For this table I ran Quantum ESPRESSO with PBE+D2 on 11 crystals that contain oxygen and took their density, band gap and mean nearest-neighbour distance from the output. Keep in mind that the mean atomic mass is not a computed result. It is fixed by the composition. The band gaps here are from PBE+D2, which usually gives smaller values than measurements.

\begin{tabular}{lrrrr}
\hline
crystal & density (g/cm³) & band gap (eV) & mean nearest-neighbour distance (Å) & mean atomic mass (u) \\
\hline
SiO2 (fluorite) & 4.22 & 2.08 & 1.9727 & 20.03 \\
MgO (rock salt) & 3.61 & 4.84 & 2.1007 & 20.15 \\
TiO2 (Fd-3m) & 1.80 & 3.30 & 1.8137 & 26.62 \\
TiO2 (P3\_221) & 2.23 & 3.42 & 1.8145 & 26.62 \\
AlCuO2 (P6\_3/mmc) & 5.03 & 1.87 & 1.8840 & 30.63 \\
Mg2ZnCdO4 (P4mm) & 5.58 & 0.42 & 2.0871 & 36.30 \\
SrTiO3 (cubic perovskite) & 5.06 & 1.87 & 2.1215 & 36.70 \\
As2O3 (Fdd2) & 3.84 & 3.33 & 1.8212 & 39.57 \\
SnO2 (Fd-3m) & 2.85 & 1.50 & 1.9242 & 50.24 \\
InCuO2 (P6\_3/mmc) & 6.29 & 0.37 & 1.9233 & 52.59 \\
InBrO (Pmmn) & 5.49 & 2.09 & 2.3140 & 70.24 \\
\hline
\end{tabular}

The band gap ranges from 0.37 eV for InCuO2 up to 4.84 eV for MgO. Where the density is higher, the band gap is mostly smaller. One case that goes against this is InBrO and SnO2: InBrO has the higher density of the two (5.49 g/cm³ against 2.85 g/cm³), yet its band gap of 2.09 eV is larger than the 1.50 eV of SnO2.